For 9 crystals of space group I-42m I calculated the density, transverse speed of sound and elastic constant C44 with PBEsol, using VASP 6.6.1. The results are in the table.

```json
[
  {"crystal": "GaAgHg2Se4", "density (g/cm³)": 6.98, "transverse speed of sound (km/s)": 1.527, "C44 (GPa)": 23},
  {"crystal": "Zn2AgBO4", "density (g/cm³)": 6.27, "transverse speed of sound (km/s)": 2.686, "C44 (GPa)": 54},
  {"crystal": "HfBeAg2S4", "density (g/cm³)": 5.40, "transverse speed of sound (km/s)": 1.431, "C44 (GPa)": 9},
  {"crystal": "LiAlCd2Te4", "density (g/cm³)": 5.01, "transverse speed of sound (km/s)": 1.628, "C44 (GPa)": 19},
  {"crystal": "ZnAl2SiAs4", "density (g/cm³)": 4.19, "transverse speed of sound (km/s)": 3.140, "C44 (GPa)": 54},
  {"crystal": "K3TaO8", "density (g/cm³)": 3.94, "transverse speed of sound (km/s)": 2.007, "C44 (GPa)": 11},
  {"crystal": "Li3NbO8", "density (g/cm³)": 3.20, "transverse speed of sound (km/s)": 3.039, "C44 (GPa)": 16},
  {"crystal": "SrLi2GeS4", "density (g/cm³)": 3.08, "transverse speed of sound (km/s)": 2.839, "C44 (GPa)": 25},
  {"crystal": "Li3VO4", "density (g/cm³)": 2.68, "transverse speed of sound (km/s)": 3.656, "C44 (GPa)": 48}
]
```

GaAgHg2Se4 had the highest density in the table (6.98 g/cm³), and Li3VO4 had the lowest density (2.68 g/cm³). The density and the transverse speed of sound tended to move in opposite directions: where the density was higher, the transverse speed of sound was mostly lower. This did not hold for Zn2AgBO4 compared with LiAlCd2Te4. With a higher density of 6.27 g/cm³ against 5.01 g/cm³, Zn2AgBO4 still had a higher transverse speed of sound, 2.686 km/s against 1.628 km/s. For the 3 crystals that contain silver, the density averaged 6.22 g/cm³, compared with 3.68 g/cm³ for the remaining ones.